# Table of density, volume per atom, maximum zone-centre phonon frequency without LO shift and minimum direct gap for crystals of three elements

For 12 crystals of three elements, the density, volume per atom, maximum zone-centre phonon frequency without LO shift and minimum direct gap were calculated with r2SCAN using GPAW 26.7.0, and the results are given below.

```
crystal,density (g/cm³),volume per atom (Å³),"max. phonon at Γ, no LO shift (cm⁻¹)",minimum direct gap (eV)
AlIn2As3 (I-4m2),5.05,26.4,350.33,0.80
GaBAs2 (P-4m2),5.30,18.0,616.61,0.96
CoSbS (P2_13),7.12,16.5,354.75,1.03
NaLi5Bi2 (P3m1),4.32,22.9,366.08,1.04
BaCd2P2 (P-3m1),5.46,25.8,260.12,1.14
Cd2SeS (P6_3mc),5.17,27.0,289.73,1.17
Ga3AlAs4 (I-42m),4.85,22.9,361.40,1.34
Ga2AsP (P-4m2),4.70,21.7,356.86,1.55
NaBiSe2 (R-3m),6.02,26.9,168.97,1.59
NaGaSe2 (I4/mcm),4.50,23.1,289.56,2.18
ZnAl2S4 (spinel),3.27,17.9,441.72,2.91
Cs2BrCl (Heusler),4.16,38.1,96.82,5.56
```

At 616.61 cm⁻¹, the maximum zone-centre phonon frequency without LO shift of GaBAs2 is the highest in the table. The lowest is that of Cs2BrCl, at 96.82 cm⁻¹. Crystals with a higher maximum zone-centre phonon frequency without LO shift mostly have a smaller volume per atom. Compare NaLi5Bi2 and CoSbS: the maximum zone-centre phonon frequency without LO shift is 366.08 cm⁻¹ for NaLi5Bi2 and 354.75 cm⁻¹ for CoSbS, while the volume per atom is 22.9 Å³ and 16.5 Å³. So the crystal with the higher maximum zone-centre phonon frequency without LO shift here has the larger volume per atom. At nearly equal maximum zone-centre phonon frequency without LO shift, 350.33 cm⁻¹ for AlIn2As3 and 354.75 cm⁻¹ for CoSbS, the two crystals differ clearly in volume per atom, with 26.4 Å³ and 16.5 Å³. Averaged over the 4 crystals that contain arsenic, the maximum zone-centre phonon frequency without LO shift is 421.30 cm⁻¹. For the rest it is 283.47 cm⁻¹.